# Calculated distance to the site's neighbours and density of states near the Fermi level of point defects in crystals that contain platinum

I used VASP 6.6.1 with PBEsol to calculate the distance to the site's neighbours and density of states near the Fermi level of 9 point defects in crystals that contain platinum. The table collects the results.

<table>
<tr><th>crystal</th><th>crystal structure</th><th>defect</th><th>mean distance to neighbours (Å)</th><th>DOS within 0.4 eV of the Fermi level (states/eV per atom)</th></tr>
<tr><td>Al4CuPt</td><td>I422</td><td>Ag-doped, cell of 24 atoms</td><td>2.63</td><td>0.36</td></tr>
<tr><td>In7Pt3</td><td>Im-3m</td><td>3.57% Ga</td><td>2.82</td><td>0.27</td></tr>
<tr><td>CoNi2PtSi4</td><td>Pm</td><td>25% Ga</td><td>2.50</td><td>0.38</td></tr>
<tr><td>La2AuPt</td><td>Amm2</td><td>12.5% Sr</td><td>3.20</td><td>0.75</td></tr>
<tr><td>CuPt</td><td>R-3m</td><td>Pd-doped, cell of 32 atoms</td><td>2.66</td><td>0.50</td></tr>
<tr><td>CoPt</td><td>R-3m</td><td>12.5% Zn</td><td>2.66</td><td>1.12</td></tr>
<tr><td>PtIr6</td><td>Immm</td><td>25% Co</td><td>2.69</td><td>1.03</td></tr>
<tr><td>Pt4SiGe3</td><td>Pm</td><td>6.25% Ag</td><td>2.74</td><td>0.29</td></tr>
<tr><td>NiPtSi</td><td>Imm2</td><td>Co-doped, +3% biaxial strain in the (110) plane, cell of 24 atoms</td><td>2.61</td><td>0.40</td></tr>
</table>

The distance to the site's neighbours of La2AuPt with 12.5% Sr, 3.20 Å, is the largest in the table, and that of CoNi2PtSi4 with 25% Ga, 2.50 Å, is the smallest. There is no clear tendency linking the distance to the site's neighbours with the density of states near the Fermi level among these crystals.